Calculated band gaps for crystals that contain fluorine

For 14 crystals that contain fluorine, I calculated the band gaps with PBE in VASP, and the results are in the table below. For the geometries, I used structures relaxed with PBEsol. The mean atomic mass in the table is not a calculated result. It follows directly from the formula.

| crystal | structure | mean atomic mass (u) | band gap (eV) |
|---|---|---|---|
| BaIF | P4/nmm | 94.4 | 3.9 |
| TlCuF4 | R-3m | 57.3 | 0.0 |
| Rb2CrTlF6 | Fm-3m | 54.1 | 2.3 |
| SrZnPF | P4/nmm | 50.7 | 0.9 |
| NbPF | Cmmm | 47.6 | 0.0 |
| ZnPtF6 | R-3 | 46.8 | 2.2 |
| Co2NF | C2/m | 37.7 | 0.0 |
| GeF2 | P2_12_12_1 | 36.9 | 4.0 |
| K2ZrF6 | C2/c | 31.5 | 5.9 |
| Ti2NClF2 | Pmmm | 30.5 | 0.0 |
| NaAsF4 | Cmmm | 29.0 | 2.4 |
| TiF2 | fluorite | 28.6 | 0.5 |
| TiCdH3F3 | Pmmm | 27.5 | 0.0 |
| LiVF4 | I4_1md | 22.3 | 0.0 |

Taking the 3 crystals that contain titanium, the mean band gap is 0.2 eV, against 2.0 eV for the rest. For these crystals, the band gap does not follow the mean atomic mass in any obvious way.

Keep in mind that PBE tends to give band gaps smaller than those measured.